**Crystals of three elements compared by elastic constant C11 and volume per atom**

We report elastic constant C11 and volume per atom of 14 crystals of three elements, all computed with PET-OMat-S using UPET.

| crystal | structure | C11 (GPa) | volume per atom (Å³) |
|---|---|---|---|
| Ag2PSe | R-3m | 118 | 19.316 |
| TiAgPt2 | P4/mmm | 209 | 15.925 |
| TiAgGe | P-62m | 158 | 17.018 |
| Al3SbAs2 | P3m1 | 108 | 25.684 |
| NiIrSi | half-Heusler | 215 | 14.309 |
| RbNbN2 | R-3m | 300 | 14.970 |
| Ir3Ru3W2 | P-6m2 | 553 | 14.493 |
| Fe5Cu4Pt | P4/mmm | 291 | 12.319 |
| CoAuSi4 | R-3m | 205 | 15.278 |
| ScNbPb4 | I422 | 87 | 26.079 |
| LaNi2Si3 | P6/mmm | 181 | 15.147 |
| Al2TeC | R3m | 145 | 19.438 |
| MnFe2Co9 | P4/mmm | 174 | 11.006 |
| Sc3PbC | Pm-3m | 209 | 19.002 |

Among these crystals, ScNbPb4 shows the largest volume per atom and MnFe2Co9 the smallest, with 26.079 Å³ and 11.006 Å³. Where the elastic constant C11 is higher, the volume per atom is usually smaller. Counter to this, the volume per atom of RbNbN2 (14.970 Å³) is larger than that of MnFe2Co9 (11.006 Å³), although RbNbN2 has the higher elastic constant C11 (300 GPa against 174 GPa).